Calculated bulk modulus, minimum optical phonon frequency and Young's modulus for crystals that contain tantalum

The bulk modulus, minimum optical phonon frequency and Young's modulus tabulated here were calculated for 9 crystals that contain tantalum. The calculations used PET-MAD-S 1.6 and were run in UPET.

| crystal | structure | bulk modulus (GPa) | min. optical phonon at Γ (cm⁻¹) | Young's modulus (GPa) |
|---|---|---|---|---|
| Ta2S5 | Pbam | 19.28 | 28 | 32 |
| TaVSe5 | P-1 | 49.87 | 41 | 99 |
| Ta3Nb | P4/mmm | 127.35 | 86 | 82 |
| ZrTaN2 | P-6 | 241.10 | 148 | 363 |
| Ti3TaC4 | Pm-3m | 246.54 | 179 | 427 |
| HfTa2Nb3C6 | Cm | 249.31 | 91 | 384 |
| Ta6CN5 | P2/m | 260.35 | −243 | 244 |
| TaNbN2 | C2 | 270.18 | 155 | 426 |
| Ta2MoCN2 | Amm2 | 293.68 | 176 | 421 |

Crystals with a higher Young's modulus tend, on the whole, to have a higher minimum optical phonon frequency as well. An exception is Ta6CN5 compared with Ta3Nb: although the Young's modulus of Ta6CN5 is higher (244 GPa against 82 GPa), its minimum optical phonon frequency is lower (−243 cm⁻¹ against 86 cm⁻¹). In terms of minimum optical phonon frequency, Ti3TaC4 (179 cm⁻¹) and Ta6CN5 (−243 cm⁻¹) mark the two ends of the range. Where the table shows a negative frequency, the mode is in fact imaginary. This means the structure in question is not stable in its present form.